## Helium interstitials: maximum gap near the Fermi level and defect formation energy

Calculated maximum gap near the Fermi level and defect formation energy of 10 helium interstitials are given below. Method: r2SCAN. Program: GPAW 26.7.0.

```
crystal      crystal structure                             defect  max. gap near the Fermi level (eV)  defect formation energy (eV)
GaAlSb2                   P3m1  He interstitial, cell of 37 atoms                                0.54                          0.42
GeO2                     I-42d  He interstitial, cell of 25 atoms                                4.51                          0.28
CaH2                      Pnma  He interstitial, cell of 25 atoms                                3.48                          1.41
Si3GeO8                   Cmmm  He interstitial, cell of 25 atoms                                4.76                          3.16
Al2SiO5                   Pnma  He interstitial, cell of 33 atoms                                6.18                          0.97
K2ZrO3                    Pnma  He interstitial, cell of 25 atoms                                4.47                          0.63
Ge6TeSe5                    Cm  He interstitial, cell of 37 atoms                                0.57                          1.03
B                         R-3m  He interstitial, cell of 49 atoms                                1.56                          1.58
Al2Se3                      Cc  He interstitial, cell of 31 atoms                                2.53                          0.61
SnPb4Te3Se2                R3m  He interstitial, cell of 31 atoms                                0.55                          0.75
```

Defect formation energy: maximum 3.16 eV (the He interstitial in Si3GeO8), minimum 0.28 eV (the He interstitial in GeO2). For these crystals, maximum gap near the Fermi level and defect formation energy are not related in any evident way.

All defects are neutral, and their energies are for atom exchange with the pure elements.